Below are Young's modulus, elastic constant C13 and minimum optical phonon frequency of 15 crystals of space group P-6m2. All values were calculated with PBEsol using SIESTA.

```
crystal    Young's modulus (GPa)  C13 (GPa)  min. optical phonon at Γ (cm⁻¹)
RbBa2PCl2                   32.4       14.3                             39.0
Ga2CO                      177.0       94.4                             53.0
Ba3SeS2                     58.4       28.1                             54.5
Sr3Te2Se                    55.8       25.3                             54.5
Sr2Y2P2C                    57.1       29.9                             58.0
BaPbP                       26.1       21.4                             62.3
Ca3Te2Se                    64.5       25.9                             62.9
AlGaIn2O6                  209.1      131.3                             86.8
In2CO                      113.6       74.9                            104.4
Mg2TeSe                     64.5       28.6                            109.0
Sc2AlGaO6                  238.7      139.2                            123.3
MgZnNF                     104.3       56.6                            137.1
HfNbN2                     445.6      161.2                            142.1
HfMoN2                     481.7      174.2                            156.6
TiMoN2                     550.6      146.8                            245.7
```

The minimum optical phonon frequency ranges from 39.0 cm⁻¹ for RbBa2PCl2 to 245.7 cm⁻¹ for TiMoN2. A higher Young's modulus tends to go with a higher minimum optical phonon frequency in this set. Ga2CO and BaPbP go against this: Ga2CO has the higher Young's modulus (177.0 GPa against 26.1 GPa), yet its minimum optical phonon frequency is lower, 53.0 cm⁻¹ against 62.3 cm⁻¹.